Below are 12 crystals of three elements. Their bulk modulus, maximum zone-centre phonon frequency without LO shift, linear thermal expansion coefficient at 300 K and entropy at 298 K were calculated using PBEsol as implemented in VASP 6.6.1.

\begin{tabular}{lrrrr}
\hline
crystal & bulk modulus (GPa) & max. phonon at Γ, no LO shift (cm⁻¹) & linear thermal expansion at 300 K (×10⁻⁶/K) & entropy at 298 K (J/(K·mol of atoms)) \\
\hline
AgBiTe2 (R-3m) & 59.0 & 117 & 18.66 & 51.71 \\
In2CdTe4 (I-4) & 26.1 & 173 & 9.51 & 47.31 \\
Sr4SeS3 (Pm-3m) & 51.0 & 200 & 13.88 & 35.72 \\
TiZnCu2 (Heusler) & 147.9 & 262 & 12.82 & 32.71 \\
ScAlNi2 (Heusler) & 144.1 & 312 & 12.28 & 29.14 \\
Li2MgPb (Heusler) & 32.6 & 320 & 32.45 & 32.76 \\
PdPtSi (half-Heusler) & 207.6 & 334 & 8.37 & 31.20 \\
K4CdP2 (R-3m) & 17.7 & 344 & 25.98 & 42.58 \\
YAlGe (I4\_1md) & 86.2 & 403 & 12.35 & 32.17 \\
RuWN (P4/nmm) & 359.8 & 639 & 6.45 & 25.04 \\
GeSnO4 (I4\_1/a) & 190.3 & 766 & 6.72 & 17.67 \\
WSiC2 (P6\_3mc) & 232.4 & 781 & 2.51 & 18.90 \\
\hline
\end{tabular}

The entropy at 298 K generally runs against the bulk modulus: where one is higher, the other is usually lower. The tendency does not hold for AgBiTe2 against Li2MgPb: the bulk modulus is higher for AgBiTe2 (59.0 GPa against 32.6 GPa), whereas its entropy at 298 K is higher (51.71 J/(K·mol of atoms) against 32.76 J/(K·mol of atoms)). RuWN has the highest bulk modulus in the table (359.8 GPa), and K4CdP2 the lowest bulk modulus (17.7 GPa).